### Crystals of space group P1 that contain platinum compared by lattice parameter c, mean nearest-neighbour distance and lattice parameter b

Here we compare lattice parameter c, mean nearest-neighbour distance and lattice parameter b for 8 crystals of space group P1 that contain platinum. The values come from calculations with r2SCAN, run in the unnamed code. Mean atomic mass needs no calculation. The formula alone gives it.

| crystal | c (Å) | mean nearest-neighbour distance (Å) | b (Å) | mean atomic mass (u) |
|---|---|---|---|---|
| PtPb3P2 | 9.18 | 2.54 | 6.298 | 146.44 |
| PtSn3P2 | 8.89 | 2.52 | 6.068 | 102.19 |
| PtSi3P2 | 8.10 | 2.29 | 5.504 | 56.88 |
| Sr4Ca2Li3Pt3 | 8.01 | 2.82 | 7.528 | 86.39 |
| Al8AgAu4Pt3 | 7.01 | 2.53 | 6.392 | 106.05 |
| Co6PtRh4Ir | 6.82 | 2.53 | 5.366 | 96.04 |
| PdPt3Te7Se | 6.60 | 2.69 | 6.599 | 138.65 |
| Al8Ag3Au4Pt | 6.52 | 2.59 | 6.508 | 95.15 |

There is a tendency here. Crystals with a larger lattice parameter b mostly show a larger mean nearest-neighbour distance too. Not every crystal fits. PtSn3P2 has a larger lattice parameter b than Co6PtRh4Ir (6.068 Å against 5.366 Å), but a smaller mean nearest-neighbour distance (2.52 Å against 2.53 Å). Lattice parameter b spans from 5.366 Å for Co6PtRh4Ir to 7.528 Å for Sr4Ca2Li3Pt3. So Sr4Ca2Li3Pt3 has the largest lattice parameter b and Co6PtRh4Ir the smallest lattice parameter b.